The table lists effective hole mass and band gap for 6 crystals of three elements, calculated with PBEsol in CP2K. These calculations use structures previously relaxed with r2SCAN. The atomic mass column is taken from the formula and was not calculated.

| crystal | hole mass (mₑ) | mean atomic mass (u) | band gap (eV) |
|---|---|---|---|
| Al3AsP2 (P-4m2) | 0.32 | 36 | 1.3 |
| LaInSe3 (Pnma) | 0.36 | 98 | 0.9 |
| Cs3AuGe4 (Pmmn) | 0.40 | 111 | 0.8 |
| Si3GeO8 (Pmmm) | 1.26 | 24 | 3.8 |
| LaScO3 (C2/m) | 1.60 | 46 | 2.9 |
| HfGeO4 (P2_1/c) | 1.78 | 53 | 2.5 |

The band gap ranges from 0.8 eV for Cs3AuGe4 to 3.8 eV for Si3GeO8. The mean atomic mass tends to fall as the band gap rises, with some exceptions. Not every pair follows this. For LaScO3 the band gap is 2.9 eV, for Al3AsP2 it is 1.3 eV, yet the mean atomic mass of LaScO3, at 46 u, is higher than the 36 u of Al3AsP2. Crystals that contain oxygen, 3 in all, show a mean band gap of 3.1 eV. For the others the mean is 1.0 eV.